For 9 crystals that contain niobium, the Debye temperature and elastic constant C13 were calculated with PET-OMAD-S using UPET, and the results are collected in the following table.

| crystal | structure | elastic Debye temperature (K) | C13 (GPa) |
|---|---|---|---|
| TaNb2N3 | R32 | 639 | 157.9 |
| Zr2NbC2N | P-3m1 | 663 | 156.8 |
| NbNi3 | I4/mmm | 472 | 155.6 |
| NbMoSi | P-62m | 491 | 140.4 |
| NbAs | NiAs type | 424 | 135.7 |
| Nb3V3GaGe | R3 | 361 | 123.5 |
| NbV5C3 | P31m | 548 | 115.9 |
| NbCu3Se4 | I-42m | 192 | 67.7 |
| Li2NbF6 | P-31m | 434 | 46.2 |

Among the crystals in the table, TaNb2N3 has the highest elastic constant C13, at 157.9 GPa, and Li2NbF6 the lowest, at 46.2 GPa. As a rule, though not without exceptions, the crystals whose elastic constant C13 is higher are also those whose Debye temperature is higher. The comparison of NbNi3 with NbV5C3 runs against this pattern. Although NbNi3 has a higher elastic constant C13 (155.6 GPa versus 115.9 GPa), its Debye temperature of 472 K is lower than that of NbV5C3 (548 K). Although Zr2NbC2N and NbNi3 are almost equal in elastic constant C13, at 156.8 GPa and 155.6 GPa, their Debye temperature differs markedly: 663 K against 472 K.